# Films that contain antimony, calculated ionisation energy, band gap, mean nearest-neighbour distance and surface energy

Below are the ionisation energy, band gap, mean nearest-neighbour distance and surface energy of 10 films that contain antimony. The values come from r2SCAN calculations done in the unnamed plane-wave code, not from measurement.

```
crystal           crystal structure    film  ionisation energy (eV)  band gap (eV)  mean nearest-neighbour distance (Å)  surface energy (J/m²)
NaCdSb(010)                    Pnma   9.4 Å                   3.935          0.720                                2.940                    0.4
BiSb2I2Br(100)                 P2_1   8.7 Å                   5.516          1.307                                2.820                    0.0
GeSnSb2Te5(010)                  Cm  12.4 Å                   4.634          0.663                                2.808                    0.1
InSb(001)                      Pa-3   4.0 Å                   5.294          1.591                                2.795                    0.3
In3Sb2As(010)                  Imm2   6.9 Å                   4.974          0.585                                2.725                    0.5
Ga2BiSb(11-20)                  R3m   4.5 Å                   4.771          0.989                                2.643                    0.4
InCdSbS(11-20)                  R3m   6.6 Å                   5.330          1.445                                2.589                    0.4
Al4Sb3As(11-20)                 R3m  10.7 Å                   5.176          0.868                                2.573                    0.6
Al6SbAs3P2(010)                  Cm  12.1 Å                   5.484          1.758                                2.396                    0.8
Li2TaSbO6(11-20)                R-3   7.8 Å                   7.483          2.782                                1.908                    1.6
```

- The largest band gap belongs to Li2TaSbO6(11-20), at 2.782 eV. The smallest belongs to In3Sb2As(010), at 0.585 eV.
- As a rule, the band gap tends to be larger where the ionisation energy is higher.
- An example that does not fit is BiSb2I2Br(100), whose ionisation energy (5.516 eV) is higher than that of InSb(001) (5.294 eV), although its band gap (1.307 eV) is smaller than that of InSb(001) (1.591 eV).
- Likewise, In3Sb2As(010) has a higher ionisation energy than NaCdSb(010), at 4.974 eV compared with 3.935 eV, and still its band gap is smaller, with 0.585 eV for In3Sb2As(010) against 0.720 eV for NaCdSb(010).